Table of outward shift of the neighbours, maximum gap near the Fermi level and maximum shift of a host atom for point defects in crystals that contain nitrogen

For 10 point defects in crystals that contain nitrogen we computed the outward shift of the neighbours, maximum gap near the Fermi level and maximum shift of a host atom with r2SCAN in VASP 6.6.1, and the results are collected in the table.

| crystal | crystal structure | defect | mean outward shift of neighbours (Å) | max. gap near the Fermi level (eV) | max. shift of a host atom (Å) |
|---|---|---|---|---|---|
| Sc3InN4 | I4/mmm | Sc-on-In antisite, cell of 32 atoms | -0.05 | 0.906 | 0.1 |
| ScInN2 | P3m1 | Sc-on-In antisite (site 1 of 3), cell of 36 atoms | -0.04 | 1.599 | 0.1 |
| Al5GaN6 | P3m1 | Al-on-Ga antisite, cell of 48 atoms | -0.05 | 4.317 | 0.1 |
| YSc4N5 | C2/m | Y-on-Sc antisite (site 2 of 2), cell of 30 atoms | 0.06 | 0.393 | 0.1 |
| Sc5InN6 | P-3m1 | N vacancy (site 1 of 3), cell of 47 atoms | 0.07 | 0.244 | 0.1 |
| YScAlInN4 | P2/m | Sc-on-Al antisite, cell of 32 atoms | 0.07 | 1.625 | 0.1 |
| Al3Ga5N8 | P3m1 | Ga vacancy (site 5 of 5), cell of 47 atoms | 0.19 | 1.498 | 0.2 |
| Si5GeN8 | Pm | Si vacancy (site 3 of 5), cell of 27 atoms | 0.14 | 2.850 | 0.2 |
| Si3Sn3N8 | Pm | Si-on-Sn antisite (site 2 of 3), cell of 28 atoms | -0.25 | 2.086 | 0.4 |
| HfSi3Ge2N8 | C2 | Ge vacancy, cell of 27 atoms | -0.29 | 1.230 | 1.2 |

In this table the maximum gap near the Fermi level and the maximum shift of a host atom show no clear relation to each other. If we split the table into the 5 crystals that contain scandium and the rest, the mean maximum gap near the Fermi level comes out at 0.953 eV and 2.396 eV respectively.